**Computed band gaps for crystals that contain antimony**

Listed below are 12 crystals that contain antimony together with their band gaps. These values were obtained from HSE06 calculations in VASP. Prior to these calculations, all structures were relaxed with PBE+D3(BJ). The mean atomic mass is not a calculated result. It follows directly from the chemical formula.

<table>
<tr><th>crystal</th><th>band gap (eV)</th><th>mean atomic mass (u)</th></tr>
<tr><td>Bi2Sb2Te3S3 (C2/m)</td><td>0.50</td><td>114</td></tr>
<tr><td>InSbTe2S (R3m)</td><td>0.51</td><td>105</td></tr>
<tr><td>Sb4TeSe3S2 (Pm)</td><td>0.39</td><td>92</td></tr>
<tr><td>CuSbTe2 (P-4m2)</td><td>0.00</td><td>110</td></tr>
<tr><td>BiSbS2I2 (Pmc2_1)</td><td>2.20</td><td>108</td></tr>
<tr><td>In3SbSe4S2 (Cm)</td><td>0.95</td><td>85</td></tr>
<tr><td>ScSbTe3 (P2/m)</td><td>0.55</td><td>110</td></tr>
<tr><td>BiSbI6 (R3)</td><td>2.74</td><td>137</td></tr>
<tr><td>Sb4SeS3I4 (Pm)</td><td>2.03</td><td>97</td></tr>
<tr><td>Sc2BiSbTe2Se4 (Cm)</td><td>0.89</td><td>99</td></tr>
<tr><td>Sb4Te4SeS (Pm)</td><td>0.26</td><td>111</td></tr>
<tr><td>Bi2Sb2Te3Se3 (Pm)</td><td>0.37</td><td>128</td></tr>
</table>

The largest band gap in the table belongs to BiSbI6 (2.74 eV). The smallest belongs to CuSbTe2 (0.00 eV). The band gap and the mean atomic mass of these crystals do not appear to be related in any clear way. The 3 crystals that contain iodine have a mean band gap of 2.32 eV, compared with 0.49 eV for the remaining crystals.